This table gives calculated minimum direct gaps of 11 crystals of three elements. The calculations were done with HSE06@PBE in GPAW 26.7.0. The geometries come from a prior relaxation with PBE. Mean atomic mass follows from the formula alone and is not a result of the calculations.

\begin{tabular}{lrrr}
\hline
crystal & structure & minimum direct gap (eV) & mean atomic mass (u) \\
\hline
ZnGeH6 & Imma & 2.5 & 18.01 \\
Al5GaN6 & R32 & 4.0 & 24.06 \\
Al3GaP4 & P-43m & 2.4 & 34.32 \\
LaAlO3 & P3m1 & 4.0 & 42.78 \\
Na2OsO4 & P-62m & 1.8 & 42.89 \\
NaReO4 & I4\_1/a & 5.4 & 45.53 \\
K4CdP2 & R-3m & 1.5 & 47.25 \\
GaInN2 & P-4m2 & 1.1 & 53.14 \\
Sr2NCl & R-3m & 3.1 & 56.17 \\
HfSnO4 & I4\_1md & 3.8 & 60.20 \\
CsMgBr3 & P6\_3/mmc & 5.2 & 79.39 \\
\hline
\end{tabular}

The largest minimum direct gap belongs to NaReO4 with 5.4 eV, the smallest minimum direct gap to GaInN2 with 1.1 eV. Compared crystal by crystal, mean atomic mass and minimum direct gap follow no recognizable pattern. LaAlO3 and Na2OsO4 have nearly the same mean atomic mass (42.78 u and 42.89 u) but clearly different minimum direct gaps (4.0 eV and 1.8 eV).